**Band gap, electron affinity, mean nearest-neighbour distance and surface energy across films that contain barium**

The table lists band gap, electron affinity, mean nearest-neighbour distance and surface energy for 8 films that contain barium. All values were calculated with PBEsol in GPAW 26.7.0.

<table>
<tr><th>crystal</th><th>crystal structure</th><th>film</th><th>band gap (eV)</th><th>electron affinity (eV)</th><th>mean nearest-neighbour distance (Å)</th><th>surface energy (J/m²)</th></tr>
<tr><td>BaGa2As2(010)</td><td>P2_1/c</td><td>4.9 Å</td><td>0.56</td><td>2.9</td><td>2.559</td><td>0.746</td></tr>
<tr><td>BaTe3(100)</td><td>P-42_1m</td><td>15.8 Å</td><td>0.89</td><td>4.1</td><td>3.122</td><td>0.287</td></tr>
<tr><td>BaSrZnAs2(11-20)</td><td>P3m1</td><td>6.6 Å</td><td>0.94</td><td>2.9</td><td>2.725</td><td>0.465</td></tr>
<tr><td>BaS2(010)</td><td>C2/c</td><td>9.4 Å</td><td>1.76</td><td>2.6</td><td>2.420</td><td>0.593</td></tr>
<tr><td>Ba2LaNbO6(010)</td><td>C2/m</td><td>12.1 Å</td><td>2.64</td><td>2.4</td><td>2.152</td><td>1.002</td></tr>
<tr><td>CsBaI3(010)</td><td>Pnma</td><td>7.9 Å</td><td>3.47</td><td>2.0</td><td>3.419</td><td>0.217</td></tr>
<tr><td>BaMgC2O6(11-20)</td><td>R-3m</td><td>5.0 Å</td><td>4.05</td><td>2.4</td><td>1.491</td><td>0.792</td></tr>
<tr><td>BaCl2(001)</td><td>Pnma</td><td>18.7 Å</td><td>5.00</td><td>1.6</td><td>3.054</td><td>0.286</td></tr>
</table>

Where the band gap is larger, the electron affinity is mostly smaller. BaTe3(100) and BaGa2As2(010) go against this. BaTe3(100) has the larger band gap (0.89 eV against 0.56 eV) but the larger electron affinity (4.1 eV against 2.9 eV). The band gap of BaCl2(001) is the largest here, at 5.00 eV. That of BaGa2As2(010) is the smallest, at 0.56 eV.